## Calculated electron affinity, ionisation energy and minimum direct gap for films that contain oxygen

The rows hold 6 films that contain oxygen. Their electron affinity, ionisation energy and minimum direct gap are calculated values, obtained with rev-vdW-DF2 in CP2K. The geometries come from an earlier relaxation with PBEsol.

```
crystal       crystal structure    film  electron affinity (eV)  ionisation energy (eV)  minimum direct gap (eV)
ZnSb2O6(100)           P4_2/mnm   7.0 Å                     6.9                    8.43                    1.544
Y2Si2O7(010)             P2_1/c   5.4 Å                     2.9                    6.50                    3.643
ZrHfO4(100)                Pmmn   3.6 Å                     2.8                    6.44                    3.702
TaNO(001)                  C2/m  19.2 Å                     4.6                    6.27                    1.888
HfO2(100)              P4_2/nmc   7.1 Å                     2.4                    6.12                    3.827
BaO(001)              rock salt  16.8 Å                     1.5                    3.36                    2.019
```

ZnSb2O6(100) has the highest ionisation energy in the table, 8.43 eV. BaO(001) has the lowest ionisation energy, 3.36 eV. Electron affinity and ionisation energy go together, as a rule. A larger electron affinity mostly comes with a higher ionisation energy. TaNO(001) and Y2Si2O7(010) go against this. TaNO(001) has the larger electron affinity (4.6 eV against 2.9 eV) but the lower ionisation energy (6.27 eV against 6.50 eV).